The basal-plane Drude plasma energy, product of resistivity and mean free path and volume per atom of crystals that contain copper

This step of the workflow collects the basal-plane Drude plasma energy, product of resistivity and mean free path and volume per atom of 7 crystals that contain copper, each calculated with PBEsol using the unnamed plane-wave code.

| crystal | basal-plane Drude plasma energy (eV) | resistivity × mean free path (×10⁻¹⁶ Ω m²) | volume per atom (Å³) |
|---|---|---|---|
| Ti2Cu (I4/mmm) | 3.61 | 15.288 | 14.840 |
| CuPt4Ir (I422) | 2.76 | 12.360 | 14.988 |
| Cu2Pt (I4/mmm) | 7.33 | 8.072 | 12.579 |
| CuAuSn (R-3m) | 7.54 | 10.495 | 18.712 |
| TiCu2Mo (P4mm) | 3.58 | 11.307 | 13.640 |
| Al4Cu (I4/mmm) | 9.74 | 7.152 | 14.927 |
| CaCu2Si2 (I4/mmm) | 5.51 | 12.027 | 15.740 |

The values in the table do not show any clear tendency linking the volume per atom with the basal-plane Drude plasma energy. For CuPt4Ir the volume per atom is 14.988 Å³, and for Al4Cu it is 14.927 Å³, which is almost the same. The basal-plane Drude plasma energy, on the other hand, is 2.76 eV for CuPt4Ir and 9.74 eV for Al4Cu. The volume per atom ranges from 12.579 Å³ for Cu2Pt to 18.712 Å³ for CuAuSn.